### Minimum optical phonon frequency, mean nearest-neighbour distance and maximum zone-centre phonon frequency without LO shift of crystals of space group P-3m1

The table holds calculated minimum optical phonon frequency, mean nearest-neighbour distance and maximum zone-centre phonon frequency without LO shift. It covers 9 crystals of space group P-3m1. The calculations used LDA in VASP.

```
crystal    min. optical phonon at Γ (cm⁻¹)  mean nearest-neighbour distance (Å)  max. phonon at Γ, no LO shift (cm⁻¹)
Ca2CdO3                              114.3                                2.331                                   506
La2O3                                108.1                                2.403                                   448
La2SO2                               109.1                                2.504                                   413
Ce2ZrS6                               46.8                                2.677                                   300
NiRu2                                111.0                                2.569                                   266
CoAgSb2                               94.2                                2.596                                   213
Ce2ZrSe6                              29.5                                2.793                                   212
Ge2As2Te5                            -35.3                                2.870                                   193
BaPb2Bi2                              28.1                                3.219                                    86
```

There is a negative tendency. Where the maximum zone-centre phonon frequency without LO shift is higher, the mean nearest-neighbour distance is mostly smaller. Not every pair fits. For Ce2ZrS6 the maximum zone-centre phonon frequency without LO shift is 300 cm⁻¹ and the mean nearest-neighbour distance is 2.677 Å. For NiRu2 they are 266 cm⁻¹ and 2.569 Å. The mean nearest-neighbour distance of Ce2ZrS6 is larger, although its maximum zone-centre phonon frequency without LO shift is higher. The mean nearest-neighbour distance is largest for BaPb2Bi2, 3.219 Å, and smallest for Ca2CdO3, 2.331 Å. The table marks imaginary frequencies with a negative sign. One such frequency is enough: the structure is not stable in this form.